# Band gaps calculated for crystals that contain tin

For 7 crystals that contain tin, the band gaps were calculated with G0W0@HSE06 using VASP, and the results are collected in the table. Structural relaxation had been carried out earlier with HSE06, and the relaxed structures were used as given. The column for mean atomic mass was filled in from the formulas, not from the calculations.

```
crystal    structure  band gap (eV)  mean atomic mass (u)
SnSe2          I-42d          2.839                    92
ZnSnAs2        I-42d          0.775                    83
Ba2ZrSnO6      Fm-3m          6.673                    58
Ti2SnPbO6       I4mm          3.005                    52
SnO2           Fd-3m          4.546                    50
SnO2          rutile          3.548                    50
SnSiO4         F-43m          7.069                    35
```

Crystals with a larger band gap mostly had a lower mean atomic mass. Ba2ZrSnO6 did not follow this tendency. Its band gap was larger than that of SnO2 (rutile) (6.673 eV against 3.548 eV), yet its mean atomic mass was higher, at 58 u against 50 u.